## The volume per atom and longitudinal speed of sound of crystals of space group Pmma from calculation

The table below gives the volume per atom and longitudinal speed of sound for 12 crystals of space group Pmma, all of them calculated with MACE-MPA-0 in MACE.

| crystal | volume per atom (Å³) | longitudinal speed of sound (km/s) |
|---|---|---|
| TiCu | 14.407 | 5.00 |
| MgZnSnO4 | 12.034 | 6.22 |
| NbMoN2 | 10.504 | 8.30 |
| Fe3Ni2Pt | 12.350 | 5.20 |
| VCrB4 | 7.682 | 10.22 |
| FeCoNi2 | 11.211 | 6.05 |
| CoPt | 13.472 | 4.72 |
| BaCuO2 | 16.318 | 4.60 |
| HfNi2Si | 13.578 | 5.22 |
| HfTiGe2 | 17.558 | 4.37 |
| MnFe3 | 11.403 | 5.41 |
| CuRh | 13.208 | 4.84 |

The volume per atom ranges from 7.682 Å³ for VCrB4 to 17.558 Å³ for HfTiGe2. As a rule, though not without exception, a crystal with a higher longitudinal speed of sound has a smaller volume per atom here. An exception is TiCu: its longitudinal speed of sound of 5.00 km/s is higher than that of CoPt (4.72 km/s), but its volume per atom is larger, 14.407 Å³ compared with 13.472 Å³. Of the crystals in the table, 3 contain copper. Their volume per atom averages 14.644 Å³, against 12.199 Å³ for all others.